For 14 crystals that contain bismuth, the mean nearest-neighbour distances were calculated with PET-MAD-S 1.6 in UPET, and the results are collected below. The column with the mean atomic mass comes from the formula of each crystal, not from the calculations.

\begin{tabular}{lrrr}
\hline
crystal & structure & mean nearest-neighbour distance (Å) & mean atomic mass (u) \\
\hline
NaBi3 & P6\_3/mmc & 3.388 & 162.48 \\
Cs4LiAgBi2 & Amm2 & 3.355 & 133.05 \\
InBi & NiAs type & 3.152 & 161.90 \\
Cs2LiBiBr6 & Fm-3m & 2.992 & 96.12 \\
Ag2AuBi & F-43m & 2.992 & 155.42 \\
GaBi & rock salt & 2.966 & 139.35 \\
HgPbBi2 & P3m1 & 2.940 & 206.44 \\
In2BiSb & R3m & 2.857 & 140.09 \\
GaInBi2 & R3m & 2.794 & 150.63 \\
GaInBiSb & P3m1 & 2.770 & 128.82 \\
Nb12BiSb3 & Fm-3 & 2.715 & 105.57 \\
AlGa3BiSb3 & Pmm2 & 2.674 & 101.30 \\
Al2Ga3BiN6 & P3m1 & 1.952 & 46.35 \\
Al4Bi2O9 & Pbam & 1.854 & 44.66 \\
\hline
\end{tabular}

At 3.388 Å, the mean nearest-neighbour distance of NaBi3 is the largest in the table. At the other end stands Al4Bi2O9, whose mean nearest-neighbour distance of 1.854 Å is the smallest. On the whole, the mean nearest-neighbour distance is larger where the mean atomic mass is higher, although the rule is not strict. One exception is HgPbBi2, which has a higher mean atomic mass than Cs4LiAgBi2 (206.44 u against 133.05 u) but a smaller mean nearest-neighbour distance (2.940 Å against 3.355 Å).